Table of band gaps for crystals of space group P-3m1

Here we list 10 crystals of space group P-3m1 together with their band gaps. The values are results of rSCAN calculations that we run in VASP. We take the structures from an earlier relaxation with PBE. We take the mean atomic mass from the formula, not from the calculations.

```json
[
  {"crystal": "TiTa2Co9", "band gap (eV)": 0.0, "mean atomic mass (u)": 78},
  {"crystal": "GdMn2Sb2", "band gap (eV)": 0.0, "mean atomic mass (u)": 102},
  {"crystal": "LaLuAl2O6", "band gap (eV)": 4.0, "mean atomic mass (u)": 46},
  {"crystal": "ScAlN2", "band gap (eV)": 0.7, "mean atomic mass (u)": 25},
  {"crystal": "Ti2NbN3", "band gap (eV)": 0.0, "mean atomic mass (u)": 38},
  {"crystal": "BaAg2S2", "band gap (eV)": 1.3, "mean atomic mass (u)": 83},
  {"crystal": "ScInN2", "band gap (eV)": 1.1, "mean atomic mass (u)": 47},
  {"crystal": "HgPb2S3", "band gap (eV)": 0.3, "mean atomic mass (u)": 119},
  {"crystal": "WMoN2", "band gap (eV)": 0.0, "mean atomic mass (u)": 77},
  {"crystal": "ScGaN2", "band gap (eV)": 0.9, "mean atomic mass (u)": 36}
]
```

We see a steady rise of the band gap in the series ScAlN2 0.7 eV, ScGaN2 0.9 eV, ScInN2 1.1 eV, in which one element moves down its group. Across the table, band gap and mean atomic mass vary without a clear pattern between them.